This table holds calculated minimum direct gap and c-axis phonon-limited hole mobility at 300 K for 10 crystals of space group P-3m1. The method was PBEsol, and the program was Quantum ESPRESSO. For the mobility, the bands were fitted to HSE06 in VASP, and the electron–phonon couplings come from a GGA in Quantum ESPRESSO.

| crystal | minimum direct gap (eV) | c-axis phonon-limited hole mobility at 300 K (cm²/(V s)) |
|---|---|---|
| ScIn2N3 | 1.22 | 50.15 |
| Y2AlN3 | 1.39 | 406.03 |
| MgAl2C2 | 2.94 | 123.87 |
| Mg3Sb2 | 1.10 | 502.41 |
| MgB2C2 | 2.94 | 548.44 |
| Al2InN3 | 2.93 | 77.06 |
| AlGa2N3 | 2.55 | 63.20 |
| Ca3Sb2 | 0.94 | 218.37 |
| Zr2SN2 | 1.58 | 233.05 |
| Li2ZrN2 | 2.37 | 26.22 |

The c-axis phonon-limited hole mobility at 300 K gives no useful guide to the minimum direct gap for these crystals. Split the table by whether the crystals contain magnesium. The 3 that do have a mean c-axis phonon-limited hole mobility at 300 K of 391.57 cm²/(V s). The others have 153.44 cm²/(V s).